Computed shear modulus and static permittivity of crystals that contain phosphorus

The table lists the shear modulus and static permittivity of 11 crystals that contain phosphorus, calculated with PBEsol in Quantum ESPRESSO 7.5. The column of mean atomic mass is determined by the formula, not by the calculations.

```
crystal               mean atomic mass (u)  shear modulus (GPa)  static relative permittivity
CaMg2AsP (P3m1)                         39                   40                          15.4
Al4As3P (P-4m2)                         45                   41                          11.2
AgPN2 (I-42d)                           42                   83                          11.6
NaLi2P (Heusler)                        17                   30                          15.1
BP (zinc blende)                        21                  163                           9.4
Al6SbAs4P (Cm)                          51                   38                          11.9
LiMgP (half-Heusler)                    21                   43                          11.6
SrCa2P2 (P-3m1)                         46                   24                          14.6
B12AsP (R3m)                            17                  180                           8.0
B4PN3 (Cm)                              15                  256                           8.9
Al3P2N (Cmc2_1)                         26                   57                          11.8
```

The static permittivity is highest for CaMg2AsP (15.4) and lowest for B12AsP (8.0). Where the shear modulus is higher, the static permittivity is usually lower. The trend does not hold for CaMg2AsP and SrCa2P2. Although the shear modulus of CaMg2AsP is higher (40 GPa compared with 24 GPa), its static permittivity is higher, at 15.4 against 14.6.